We calculated the band gaps of 14 crystals that contain nitrogen with PBE0@PBE, using GPAW 26.7.0. The results are collected in the table. Structural relaxation was done beforehand, with PBE. Unlike the other columns, the mean atomic mass is taken from the formula, not from the calculations.

```
crystal,structure,mean atomic mass (u),band gap (eV)
Al2GaN3,Cm,27.62,5.15
NaSiGeN3,Cm,27.62,4.98
GaAl3N4,Pm,25.84,5.37
SiGeSn2C2N8,Pm,33.87,2.84
Zn4SiGeSn2N8,P1,44.48,3.04
Hf3Ge3N8,R3,61.82,2.94
MgSiN2,Pna2_1,20.10,6.04
Zr3Si2GeN8,C2,36.75,3.62
Hf3Si3N8,Pm,52.27,3.96
Ge3Sn3N8,Pm,49.01,2.44
Y5GaN6,Cm,49.86,2.62
Ga3AlN4,Pm,36.52,4.13
LaIn2N3,P-3m1,68.43,1.67
HfSi5N8,I-4,30.78,5.43
```

There is a tendency for the band gap to be smaller when the mean atomic mass is higher. One exception is Hf3Si3N8. Its mean atomic mass is higher than that of SiGeSn2C2N8 (52.27 u against 33.87 u), and still its band gap, at 3.96 eV, is larger than that of SiGeSn2C2N8, at 2.84 eV. Likewise, Hf3Ge3N8 does not follow the tendency when set beside Ge3Sn3N8. Although Hf3Ge3N8 has a higher mean atomic mass than Ge3Sn3N8 (61.82 u and 49.01 u), its band gap is larger, at 2.94 eV against 2.44 eV for Ge3Sn3N8. Of the crystals in the table, MgSiN2 has the largest band gap (6.04 eV) and LaIn2N3 the smallest (1.67 eV). The 3 crystals that contain tin have a mean band gap of 2.77 eV. For the others, the mean is 4.17 eV.